The table gives calculated values of the mean nearest-neighbour distance and band gap for 7 films that contain thallium. The calculations were done in VASP with PBEsol.

| crystal | crystal structure | film | mean nearest-neighbour distance (Å) | band gap (eV) |
|---|---|---|---|---|
| CsTl2I3(110) | – | 10 Å, Tl at the surface | 3.6286 | 1.8 |
| TlAuSe2(100) | I-4m2 | 9.1 Å | 2.6328 | 0.0 |
| TlAuP2(11-20) | R3m | 8.1 Å | 2.3985 | 0.0 |
| MgAlTlSi2(11-20) | – | 8 Å, Tl at the surface | 2.6214 | 0.0 |
| TlS(101) | I4/mcm | 7.7 Å | 2.5588 | 1.0 |
| InTlSe2(101) | I4/mcm | 5.2 Å | 2.7554 | 1.4 |
| TlNi2Se2(101) | I4/mmm | 7.3 Å | 2.3583 | 0.0 |

The largest mean nearest-neighbour distance is found for CsTl2I3(110) and the smallest for TlNi2Se2(101), with values of 3.6286 Å and 2.3583 Å. The band gap and the mean nearest-neighbour distance seem to follow each other: in most cases, a crystal with a larger band gap also has a larger mean nearest-neighbour distance. TlS(101) departs from this tendency: its band gap is larger than that of TlAuSe2(100) (1.0 eV against 0.0 eV), yet its mean nearest-neighbour distance is smaller (2.5588 Å against 2.6328 Å).